The table lists the surface energy and mean nearest-neighbour distance of 12 films that contain zirconium, all calculated with PET-OMat-S in UPET.

| crystal | crystal structure | film | surface energy (J/m²) | mean nearest-neighbour distance (Å) |
|---|---|---|---|---|
| Zr3TiN2(010) | Amm2 | 11.5 Å | 1.9 | 2.18 |
| SrZrPI(11-20) | R3m | 8.1 Å | 0.5 | 2.74 |
| ZrNi(010) | Cmcm | 5.0 Å | 1.3 | 2.54 |
| ZrTiO4(010) | P2_12_12 | 7.7 Å | 1.1 | 1.93 |
| ZrNb3C2N2(11-20) | P3m1 | 7.7 Å | 2.6 | 2.13 |
| ZrTi2CN2(110) | I4mm | 6.6 Å | 1.2 | 2.11 |
| ZrHfO4(010) | Pc | 10.1 Å | 1.7 | 2.06 |
| Zr2Ni(101) | I4/mcm | 8.0 Å | 1.6 | 2.61 |
| ZrSiO4(100) | I-4m2 | 7.4 Å | 0.6 | 1.81 |
| ZrSiC2(11-20) | P3m1 | 4.9 Å | 1.4 | 1.95 |
| ZrHf2C3(001) | Immm | 9.8 Å | 3.3 | 2.22 |
| ZrMoN2(11-20) | P-6m2 | 7.4 Å | 1.8 | 2.11 |

SrZrPI(11-20) has the largest mean nearest-neighbour distance in the table, 2.74 Å, and ZrSiO4(100) has the smallest mean nearest-neighbour distance, 1.81 Å. In this table, the surface energy and the mean nearest-neighbour distance show no clear relation.